# Poisson's ratio, transverse speed of sound and bulk modulus for a set of crystals that contain niobium

For 9 crystals that contain niobium, the Poisson's ratio, transverse speed of sound and bulk modulus were calculated with SevenNet-0, using SevenNet 0.13.0, and are collected in the table below.

| crystal | Poisson's ratio | transverse speed of sound (km/s) | bulk modulus (GPa) |
|---|---|---|---|
| Na4Ta3NbO12 (Im-3m) | 0.277 | 4.1 | 190.17 |
| TaNb3C4 (Pm-3m) | 0.305 | 3.8 | 303.20 |
| TaNbC2 (Imma) | 0.310 | 3.5 | 305.86 |
| NbAlO4 (Pbcn) | 0.312 | 4.4 | 224.06 |
| BaSrNb2O6 (Fm-3m) | 0.313 | 3.5 | 169.45 |
| TaNbO4 (Pmmm) | 0.357 | 3.0 | 219.17 |
| Zr4NbN5 (Immm) | 0.359 | 3.4 | 276.22 |
| Li2NbVO6 (Amm2) | 0.373 | 2.4 | 61.24 |
| Li2NbVO6 (R3) | 0.402 | 2.2 | 88.03 |

There is a general trend in the table. When the Poisson's ratio is higher, the transverse speed of sound is in most cases lower. Not every pair follows the tendency. NbAlO4 has the higher Poisson's ratio (0.312, compared with 0.305 for TaNb3C4), yet its transverse speed of sound is higher (4.4 km/s, compared with 3.8 km/s). A mean Poisson's ratio of 0.312 is found for the 4 crystals that contain tantalum, against 0.352 for the remaining ones.